# Calculated mean nearest-neighbour distance and formation energy for crystals that contain cobalt

The values of mean nearest-neighbour distance and formation energy below were calculated, not measured. They cover 9 crystals that contain cobalt and were obtained with PBE in VASP. The mean atomic mass comes directly from the formula, not from the calculations.

```
crystal            mean nearest-neighbour distance (Å)  mean atomic mass (u)  formation energy (eV/atom)
MnCoSb2As2 (Pm)                                 2.4429                  84.5                     -0.1518
Cd3CoSe2S2 (Amm2)                               2.4761                  77.3                     -0.4353
Al2CoRu (P4mm)                                  2.5311                  53.5                     -0.6164
YAlCo3Si (P6/mmm)                               2.4242                  53.5                     -0.5684
CoNi2WSi8 (P2/m)                                2.3457                  48.7                     -0.1853
Al2FeCo (Pmc2_1)                                2.4650                  42.2                     -0.3010
CoNi4Si10 (Immm)                                2.3284                  38.3                     -0.3923
CrFeCoO4 (Imma)                                 1.9565                  33.0                     -1.3612
CrCoO3 (R32)                                    1.9379                  31.8                     -1.5084
```

As a tendency, a higher mean atomic mass goes with a larger mean nearest-neighbour distance. The tendency does not hold for MnCoSb2As2 and Al2CoRu. MnCoSb2As2 has a higher mean atomic mass (84.5 u vs. 53.5 u). Its mean nearest-neighbour distance is nonetheless smaller (2.4429 Å vs. 2.5311 Å). The largest mean nearest-neighbour distance belongs to Al2CoRu. The smallest belongs to CrCoO3.